The numbers below are calculated, not measured. They give maximum shift of a host atom and maximum gap near the Fermi level for 7 lithium interstitials, from LDA runs in the unnamed code.

| crystal | crystal structure | defect | max. shift of a host atom (Å) | max. gap near the Fermi level (eV) |
|---|---|---|---|---|
| Al3GaO6 | R3 | Li interstitial, cell of 41 atoms | 0.30 | 4.647 |
| Y2O3 | R-3c | Li interstitial, cell of 31 atoms | 0.35 | 3.910 |
| Ba2I2O | Ibam | Li interstitial, cell of 31 atoms | 0.23 | 2.617 |
| Na3ClO | Pm-3m | Li interstitial, cell of 41 atoms | 0.47 | 2.048 |
| Sc3Al3GaIn4BN12 | P3 | Li interstitial, cell of 25 atoms | 0.23 | 1.146 |
| ZnCd3Te4 | P-43m | Li interstitial, cell of 33 atoms | 0.06 | 0.728 |
| Si11Sn | R3 | Li interstitial, cell of 49 atoms | 0.09 | 0.205 |

Crystals with a larger maximum gap near the Fermi level mostly have a larger maximum shift of a host atom as well. It's a tendency, not a rule. The Li interstitial in Al3GaO6 and the Li interstitial in Na3ClO go against this. The Li interstitial in Al3GaO6 has the larger maximum gap near the Fermi level of the two (4.647 eV against 2.048 eV), but its maximum shift of a host atom is smaller: 0.30 Å against 0.47 Å. The Li interstitial in Na3ClO has the largest maximum shift of a host atom, at 0.47 Å. The Li interstitial in ZnCd3Te4 has the smallest, at 0.06 Å. I split the table. The 4 crystals that contain oxygen average 0.34 Å in maximum shift of a host atom. The remaining ones average 0.13 Å.